The following data cover 11 crystals that contain antimony. Their band gaps were calculated with mBJ, using VASP 6.6.1. The geometries were taken from an earlier relaxation with PBEsol. The mean atomic mass requires no calculation, being determined by the formula.

| crystal | band gap (eV) | mean atomic mass (u) |
|---|---|---|
| LiBeSb (P4/nmm) | 1.044 | 46 |
| Sr2GaSbO6 (P4/mcc) | 2.643 | 46 |
| BaSb2O6 (P-31m) | 4.792 | 53 |
| Al3In3SbAs2P3 (Cm) | 1.470 | 66 |
| AgSbS2 (R-3) | 0.602 | 73 |
| Hf2Pb4Sb2O13 (Imm2) | 2.437 | 78 |
| Ge2Sb2Te3S2 (Cm) | 0.181 | 93 |
| GaInSbAs (Pmm2) | 0.287 | 95 |
| GaSb (zinc blende) | 0.892 | 96 |
| AlGaInSb3 (Imm2) | 0.933 | 96 |
| BiSb (P2/c) | 0.000 | 165 |

The largest band gap in the table belongs to BaSb2O6, at 4.792 eV, and the smallest to BiSb, at 0.000 eV. The mean atomic masses and band gaps broadly run in opposite directions: crystals with a higher mean atomic mass mostly show a smaller band gap. Compare GaSb with Ge2Sb2Te3S2: the mean atomic mass is 96 u for GaSb and 93 u for Ge2Sb2Te3S2, so higher for GaSb, whereas the band gap of GaSb, 0.892 eV, is larger than that of Ge2Sb2Te3S2, 0.181 eV. The mean band gap is 3.291 eV for the 3 crystals that contain oxygen and 0.676 eV for the remainder.